We calculate the density of states near the Fermi level and density of 21 crystals of space group P-3m1 with r2SCAN, using the unnamed code, and collect the results in the table below.

```
crystal,DOS within 0.2 eV of the Fermi level (states/eV per atom),density (g/cm³)
CuRh,1.069,10.8
AuPtSn2,0.410,12.2
TiAlWC,0.322,8.4
CrMo3N4,0.565,8.7
VCo2Si6,0.337,4.6
Zn3SeS2,0.120,5.5
SrCu2Sb2,0.454,6.2
Pt3Si2,0.348,13.3
Y3Mg2Al,0.870,3.6
HfMo3N4,0.355,10.4
CaAl2Ge2,0.062,3.7
Al3Ni2Ru,0.497,6.7
HfNbC2,0.299,9.8
In3Ni2,0.332,8.7
Ta3C2,0.493,14.7
HfTi2CN2,0.319,8.3
PtAs2,0.414,10.3
In3Cu2,0.364,8.1
InAg2Au,0.281,11.6
Ge2Sn,0.048,5.4
AgPtBi2,0.341,12.2
```

Ta3C2 has the highest density in the table (14.7 g/cm³), and Y3Mg2Al has the lowest density (3.6 g/cm³). We find no clear connection between the density of states near the Fermi level and the density here.